# Films with (11-20) faces: calculated work function and density of states near the Fermi level

Listed below are 18 films with (11-20) faces together with their work function and density of states near the Fermi level. These values were obtained from LDA calculations in GPAW. All crystal structures had been relaxed with PBEsol before the present calculations were made.

| crystal | crystal structure | film | work function (eV) | DOS within 0.2 eV of the Fermi level (states/eV per atom) |
|---|---|---|---|---|
| Si3C(11-20) | R3m | 16.5 Å | 4.872 | 0.2 |
| In2AsP(11-20) | R-3m | 5.9 Å | 4.763 | 0.8 |
| Si13Ge2C5(11-20) | – | 8 Å, Ge at the surface | 4.633 | 0.3 |
| Si2GeC(11-20) | R3m | 10.1 Å | 4.569 | 0.3 |
| TaNbN2(11-20) | P-6m2 | 7.3 Å | 4.481 | 0.5 |
| Al6Ag(11-20) | R-3 | 3.8 Å | 4.465 | 0.4 |
| WMoN(11-20) | R3m | 5.7 Å | 4.462 | 0.7 |
| TaN(11-20) | WC type | 4.4 Å | 4.410 | 1.0 |
| NbSiC2(11-20) | R3m | 8.0 Å | 4.338 | 0.3 |
| NbN(11-20) | WC type | 10.3 Å | 4.321 | 0.4 |
| CaSi2(11-20) | CdI2 type | 3.9 Å | 4.290 | 0.4 |
| AlCu(11-20) | WC type | 9.7 Å | 4.282 | 0.3 |
| TiNbC2(11-20) | R-3m | 9.3 Å | 4.223 | 0.4 |
| Ta2C(11-20) | – | 8 Å, Ta at the surface | 4.167 | 0.8 |
| Ti2CS(11-20) | P6_3/mmc | 7.9 Å | 4.088 | 0.5 |
| ScB2(11-20) | – | 11 Å, Sc at the surface | 3.933 | 0.4 |
| LuB2(11-20) | – | 10 Å, Lu at the surface | 3.669 | 0.4 |
| BaSi2(11-20) | P6/mmm | 4.1 Å | 3.519 | 0.4 |

Within this set of crystals, the work function shows no evident dependence on the density of states near the Fermi level. At 4.872 eV, the work function of Si3C(11-20) is the largest in this set. That of BaSi2(11-20), at 3.519 eV, is the smallest.